Calculated shear modulus and longitudinal speed of sound across crystals that contain tellurium

Here we have 12 crystals that contain tellurium. Their shear modulus and longitudinal speed of sound were computed with PET-OMat-S, using UPET.

| crystal | structure | shear modulus (GPa) | longitudinal speed of sound (km/s) |
|---|---|---|---|
| Mn2HgTe3 | Imm2 | 12.79 | 3.001 |
| Hg5TeSeS3 | R3m | 13.61 | 2.857 |
| CdHg5Te2Se2S2 | C2 | 13.98 | 2.908 |
| MgZn2Hg3Te6 | P3m1 | 14.75 | 2.987 |
| Cd12Te2SeS9 | P31m | 15.98 | 3.768 |
| Ge5SnTe4Se2 | Cm | 17.72 | 3.061 |
| MgZnCd2Te2S2 | P1 | 17.84 | 3.865 |
| Mg2Zn2Te2SeS | Pm | 18.57 | 4.098 |
| Pb4TeSeS2 | P2/m | 23.03 | 3.180 |
| CdSnTeS | P4/mmm | 23.10 | 3.634 |
| Mn4GeTe5 | R-3m | 24.99 | 3.516 |
| Nb5TeSeS2 | Cm | 61.88 | 5.177 |

Looking at the shear modulus, Nb5TeSeS2 sits at the top with 61.88 GPa, while Mn2HgTe3 is at the bottom with 12.79 GPa. If you compare crystals two at a time, the one with the higher longitudinal speed of sound mostly also has the higher shear modulus. Look at Cd12Te2SeS9 and Pb4TeSeS2 to see that the rule is not strict: Cd12Te2SeS9 has a higher longitudinal speed of sound (3.768 km/s against 3.180 km/s), but a lower shear modulus (15.98 GPa against 23.03 GPa).